Degree of spin polarisation near the Fermi level and density of states near the Fermi level of crystals that contain oxygen

For 12 crystals that contain oxygen, the degree of spin polarisation near the Fermi level and density of states near the Fermi level were calculated with r2SCAN, using the unnamed code. The results are gathered in the table below. The crystal structures were relaxed beforehand with PBE, a different method from the one used for these values. Unlike the other columns, the mean atomic mass does not come from the calculations but from the formula of each crystal.

| crystal | degree of spin polarisation (%) | mean atomic mass (u) | DOS within 0.2 eV of the Fermi level (states/eV per atom) |
|---|---|---|---|
| FeCuTeO (P3m1) | 50 | 65.7 | 0.510 |
| Nd2CuO4 (I4/mmm) | 93 | 59.4 | 1.264 |
| Cd3CuO4 (C2/m) | 93 | 58.1 | 0.075 |
| TiTaO4 (Cmmm) | 75 | 48.8 | 0.458 |
| SrRuO3 (I4/mcm) | 89 | 47.3 | 0.271 |
| SrVCdO4 (I4mm) | 99 | 45.0 | 0.272 |
| SrVZnO4 (I4mm) | 96 | 38.3 | 0.488 |
| ZnCu2SiO4 (P-3m1) | 58 | 35.6 | 0.251 |
| Ti2NbO6 (P-3m1) | 100 | 31.6 | 0.566 |
| MgCuO2 (Pmn2_1) | 97 | 30.0 | 0.504 |
| TiVO4 (Imm2) | 100 | 27.1 | 0.191 |
| Mg4CuO5 (R-3m) | 100 | 24.1 | 0.429 |

A similar degree of spin polarisation near the Fermi level does not mean a similar mean atomic mass. SrVCdO4 (99 %) and Mg4CuO5 (100 %) show this, with mean atomic masses of 45.0 u and 24.1 u. The degree of spin polarisation near the Fermi level and the mean atomic mass tend to move in opposite directions: where the degree of spin polarisation near the Fermi level is higher, the mean atomic mass is mostly lower. An exception is Nd2CuO4. Its degree of spin polarisation near the Fermi level (93 %) is higher than that of ZnCu2SiO4 (58 %), while its mean atomic mass (59.4 u) is higher than that of ZnCu2SiO4 (35.6 u).